# Ionisation energy, layer spacing and band gap across sheets that contain yttrium

Let's look at 6 sheets that contain yttrium. We use GPAW with PBE+D3(BJ) to calculate their ionisation energy, layer spacing and band gap, and the table sums them up.

\begin{tabular}{lrrrr}
\hline
crystal & form & ionisation energy (eV) & layer spacing (Å) & band gap (eV) \\
\hline
Y2Te2Se & turned 180°, Te over Te & 5.7 & 10.66 & 0.66 \\
Y2Se3 & 3 layers & 6.5 & 9.48 & 1.71 \\
YSbI6 & 2 layers & 6.2 & 6.87 & 2.65 \\
YCl3 & 2 layers & 8.3 & 6.01 & 4.81 \\
YIO & 2 layers & 6.2 & 9.14 & 3.49 \\
YBr3 & 3 layers & 7.4 & 6.40 & 3.75 \\
\hline
\end{tabular}

If we compare any two crystals, the one with the larger layer spacing most often has the smaller band gap. Not every pair follows it. YIO has a layer spacing of 9.14 Å and YSbI6 one of 6.87 Å, but the band gap of YIO is 3.49 eV, which is larger than the 2.65 eV of YSbI6. If we scan the band gap column, YCl3 comes out on top and Y2Te2Se ends up at the bottom.